Using Quantum ESPRESSO with LDA, we calculated the lattice parameter a and density of 6 crystals of space group Fm-3m that contain molybdenum, and the results are collected in the table. Only the formula is needed for the mean atomic mass, so it is not a result of the calculations.

```
crystal,a (Å),mean atomic mass (u),density (g/cm³)
Au3Mo,6.38,172,17.6
AuMo3,6.29,121,13.0
NbMo3,6.29,95,10.2
Nb3Mo,6.42,94,9.4
Ba2ZnMoO6,8.00,53,6.9
Sr2ZnMoO6,7.82,43,6.0
```

Among all entries, Au3Mo shows the highest density (17.6 g/cm³) and Sr2ZnMoO6 the lowest (6.0 g/cm³). Every crystal holds the same rank in mean atomic mass as in density.

LDA usually gives volumes slightly smaller than measured, and so densities slightly too high.